The table lists 9 crystals of space group P3m1. For each one it gives the density, volume per atom and basal-plane lattice thermal conductivity at 300 K. All values were calculated with PBEsol in the unnamed code.

| crystal | density (g/cm³) | volume per atom (Å³) | basal-plane lattice thermal conductivity at 300 K (W/(m K)) |
|---|---|---|---|
| GaIn5P6 | 4.69 | 24.50 | 37.38 |
| SiGe2C3 | 5.10 | 11.36 | 204.54 |
| SiGe2Sn3 | 5.23 | 28.03 | 30.08 |
| GaIn3As4 | 5.53 | 26.81 | 13.67 |
| GaIn5As6 | 5.54 | 27.29 | 14.40 |
| GaIn5Sb6 | 5.65 | 33.63 | 8.31 |
| GaIn3N4 | 6.75 | 14.45 | 63.32 |
| GaIn5N6 | 6.81 | 14.80 | 58.44 |
| SiGe2Pb3 | 7.11 | 30.96 | 12.35 |

There is a clear trend. A larger volume per atom tends to come with a lower basal-plane lattice thermal conductivity at 300 K. A few crystals may break it. The tendency does not hold for SiGe2Sn3 and GaIn3As4. With 28.03 Å³ against 26.81 Å³, SiGe2Sn3 has the larger volume per atom, but with 30.08 W/(m K) against 13.67 W/(m K), its basal-plane lattice thermal conductivity at 300 K is higher. SiGe2C3 has the highest basal-plane lattice thermal conductivity at 300 K in the table, at 204.54 W/(m K). GaIn5Sb6 has the lowest, at 8.31 W/(m K).